The table below gives the lattice parameter a, elastic constant C44, elastic constant C11 and elastic constant C33 of 13 crystals of space group P-3m1 that contain platinum, all calculated with SevenNet-0 in SevenNet 0.13.0.

```
crystal,a (Å),C44 (GPa),C11 (GPa),C33 (GPa)
Rb2PtC2,5.4403,5,31.6,199
K2PtC2,5.2033,5,32.6,230
Na2PtC2,4.5609,8,42.9,289
Li2PtC2,3.9498,12,46.9,489
ZnPtSi2,3.9337,9,70.1,224
Pd3PtTe4,4.1580,7,95.3,106
ZnPtSe2,4.1134,3,111.1,134
PdPtTe2,4.2175,7,118.2,117
Ni2PtSi6,3.8882,16,169.2,192
Cu2Pt3,4.1560,15,186.0,254
Co2PtSi6,3.8249,18,192.2,198
Ni3PtSi2,3.9350,27,274.4,300
Fe2Ni9Pt,5.0417,51,314.3,317
```

The elastic constant C11 is highest for Fe2Ni9Pt and lowest for Rb2PtC2, the two values being 314.3 GPa and 31.6 GPa. A higher elastic constant C11 generally goes with a higher elastic constant C44 in this table, with some exceptions. The tendency does not hold for ZnPtSe2 and Na2PtC2. With an elastic constant C11 of 111.1 GPa, ZnPtSe2 exceeds Na2PtC2 (42.9 GPa), while its elastic constant C44 of 3 GPa is lower than the 8 GPa of Na2PtC2. A further exception is found in PdPtTe2 and Li2PtC2. Although the elastic constant C11 of PdPtTe2 is higher, at 118.2 GPa compared with 46.9 GPa, its elastic constant C44 (7 GPa) is lower than that of Li2PtC2 (12 GPa). Among the entries, 3 crystals contain nickel. Their mean elastic constant C11 is 252.6 GPa, while that of the others is 92.7 GPa.